Here we list 14 crystals of space group P4/nmm together with their band gap, formation energy and volume per atom. The values are results of WC calculations that we run in SIESTA.

| crystal | band gap (eV) | formation energy (eV/atom) | volume per atom (Å³) |
|---|---|---|---|
| MgAlSi | 0.0 | -0.05 | 18.069 |
| AlCu | 0.0 | -0.15 | 13.245 |
| NaFeAs | 0.0 | -0.24 | 17.207 |
| LaZn2InAs | 0.0 | -0.43 | 21.460 |
| NaAuSe | 0.0 | -0.46 | 21.069 |
| LaZn2GaAs | 0.0 | -0.51 | 19.624 |
| CaLiSb | 0.8 | -0.99 | 24.532 |
| CsRbSCl6 | 2.1 | -1.30 | 27.552 |
| YN | 1.0 | -1.60 | 15.118 |
| CaCdPF | 1.3 | -1.91 | 17.794 |
| SrCdPF | 1.4 | -1.99 | 19.467 |
| BaCdPF | 1.1 | -2.01 | 21.474 |
| WO3 | 0.4 | -2.23 | 13.980 |
| NbPO5 | 3.1 | -2.49 | 11.995 |

We see no steady trend of the band gap in the series CaCdPF 1.3 eV, SrCdPF 1.4 eV, BaCdPF 1.1 eV, although only one element moves down its group. Crystals with a larger band gap mostly have a lower formation energy.

Compare CsRbSCl6 with WO3: CsRbSCl6 has the larger band gap, 2.1 eV against 0.4 eV, while its formation energy of -1.30 eV/atom is higher than the -2.23 eV/atom of WO3. A mean band gap of 1.7 eV holds for the 4 crystals that contain phosphorus, against 0.4 eV for the remaining ones.